Computed band gap and electron affinity for a set of films with (110) faces

Calculations with HSE06 in Quantum ESPRESSO yielded the band gap and electron affinity of 6 films with (110) faces, which are listed below. Prior to these calculations, the geometries were relaxed with PBEsol.

| crystal | crystal structure | film | band gap (eV) | electron affinity (eV) |
|---|---|---|---|---|
| BP(110) | zinc blende | 8.0 Å | 1.39 | 4.834 |
| AlP(110) | zinc blende | 7.7 Å | 2.14 | 4.182 |
| Si(110) | Ia-3 | 4.7 Å, H-capped | 2.78 | 2.678 |
| NaCl(110) | rock salt | 11.9 Å | 5.59 | 1.586 |
| RbBr(110) | rock salt | 14.5 Å | 4.90 | 1.351 |
| KHS(110) | Pmc2_1 | 4.1 Å | 3.85 | 1.111 |

The electron affinity tends to be smaller where the band gap is larger, although the trend is not strict. One departure from the trend involves NaCl(110) and KHS(110): NaCl(110) has the larger band gap of the two (5.59 eV versus 3.85 eV) but the larger electron affinity (1.586 eV versus 1.111 eV). The largest band gap in the table is that of NaCl(110), at 5.59 eV, whereas BP(110), at 1.39 eV, has the smallest.